The table that follows reports the elastic constant C33, density of states near the Fermi level and elastic constant C13 of 7 crystals of space group P4/mmm that contain silicon, each calculated with PBE in CP2K 2026.2.

<table>
<tr><th>crystal</th><th>C33 (GPa)</th><th>DOS within 0.2 eV of the Fermi level (states/eV per atom)</th><th>C13 (GPa)</th></tr>
<tr><td>Ta2SiC</td><td>479.77</td><td>0.45</td><td>77.3</td></tr>
<tr><td>FeSi2</td><td>455.64</td><td>0.37</td><td>95.9</td></tr>
<tr><td>CoRuSi2</td><td>403.47</td><td>0.49</td><td>145.2</td></tr>
<tr><td>Hf2SiC</td><td>349.28</td><td>0.16</td><td>56.5</td></tr>
<tr><td>ZrSiCN</td><td>312.99</td><td>0.16</td><td>83.8</td></tr>
<tr><td>CoIrSi2</td><td>293.50</td><td>0.80</td><td>209.3</td></tr>
<tr><td>TiNiSi2</td><td>256.69</td><td>0.49</td><td>105.8</td></tr>
</table>

For the 3 crystals that contain carbon, the mean density of states near the Fermi level comes to 0.26 states/eV per atom, against 0.54 states/eV per atom for all others. The density of states near the Fermi level and the elastic constant C13 largely move together, so a higher density of states near the Fermi level mostly comes with a higher elastic constant C13. An exception is Ta2SiC: its density of states near the Fermi level is higher than that of FeSi2 (0.45 states/eV per atom against 0.37 states/eV per atom), yet its elastic constant C13 is lower (77.3 GPa against 95.9 GPa).